Results for films with (11-20) faces: electron affinity, ionisation energy and band gap

Calculations with PBE+D3(BJ) in SIESTA gave the electron affinity, ionisation energy and band gap shown below for 10 films with (11-20) faces. The geometries used here come from an earlier relaxation with r2SCAN.

| crystal | crystal structure | film | electron affinity (eV) | ionisation energy (eV) | band gap (eV) |
|---|---|---|---|---|---|
| CaAgAs(11-20) | P6_3/mmc | 4.4 Å | 3.061 | 3.728 | 0.67 |
| CsCd4P3(11-20) | R-3m | 8.7 Å | 3.065 | 3.752 | 0.69 |
| NaBiS2(11-20) | R-3m | 8.1 Å | 2.686 | 4.550 | 1.86 |
| InB3Sb2P2(11-20) | R3m | 9.3 Å | 4.279 | 4.684 | 0.40 |
| In3AsP2(11-20) | P3m1 | 6.4 Å | 4.340 | 5.001 | 0.66 |
| GaAlAs2(11-20) | R3m | 12.2 Å | 3.979 | 5.012 | 1.03 |
| Al2AsP(11-20) | R3m | 5.9 Å | 4.897 | 5.235 | 0.34 |
| MgZnSe2(11-20) | P3m1 | 6.2 Å | 3.203 | 5.981 | 2.78 |
| CaClF(11-20) | P6_3/mmc | 9.8 Å | 0.944 | 6.244 | 5.30 |
| CaSb2O6(11-20) | P-31m | 5.3 Å | 4.271 | 6.612 | 2.34 |

Crystals with a larger electron affinity mostly have a smaller band gap. CaSb2O6(11-20) departs from the tendency relative to CaAgAs(11-20): a larger electron affinity (4.271 eV against 3.061 eV) with a larger band gap (2.34 eV against 0.67 eV). Likewise, MgZnSe2(11-20) and NaBiS2(11-20) do not follow the tendency: although the electron affinity of MgZnSe2(11-20) (3.203 eV) is larger than that of NaBiS2(11-20) (2.686 eV), the band gap of MgZnSe2(11-20) (2.78 eV) is larger than that of NaBiS2(11-20) (1.86 eV). The 4 crystals that contain phosphorus have a mean electron affinity of 4.145 eV. The others average 3.024 eV. Of all entries, Al2AsP(11-20) has the largest electron affinity (4.897 eV). The smallest belongs to CaClF(11-20) (0.944 eV).